This table gives work function and density of states near the Fermi level for 12 films that contain carbon. The values are not measured. They were calculated with PBEsol, using VASP.

```
crystal          crystal structure                     film  work function (eV)  DOS within 0.2 eV of the Fermi level (states/eV per atom)
VC(001)                  rock salt                   18.5 Å                 4.3                                                      0.542
Si2GeC(11-20)                  R3m                    5.1 Å                 4.8                                                      0.301
Ta3V2C5(001)                  Immm                   15.3 Å                 4.2                                                      0.534
HfNbCN(11-20)                  R3m                    4.8 Å                 3.8                                                      0.438
Na3C2O4(010)                     –    8 Å, C at the surface                 3.2                                                      0.351
Ta7Si2C5(11-20)                  –  11 Å, Si at the surface                 4.9                                                      0.777
Nb4Mo2C3(10-10)                  –   8 Å, Mo at the surface                 3.8                                                      0.781
Nb4C3(11-20)                  R-3m                    4.7 Å                 3.8                                                      0.804
ScBC(11-20)                      –   7 Å, Sc at the surface                 3.5                                                      0.438
ZrTaC2(11-20)                 R-3m                    4.8 Å                 3.8                                                      0.498
TiTaC(11-20)                   R3m                    4.6 Å                 3.5                                                      1.004
Ge3C(11-20)                   P3m1                    5.4 Å                 4.8                                                      0.581
```

There is no clear trend linking the work function to the density of states near the Fermi level in this set of crystals. Among these crystals, the density of states near the Fermi level ranges from 0.301 states/eV per atom for Si2GeC(11-20) to 1.004 states/eV per atom for TiTaC(11-20).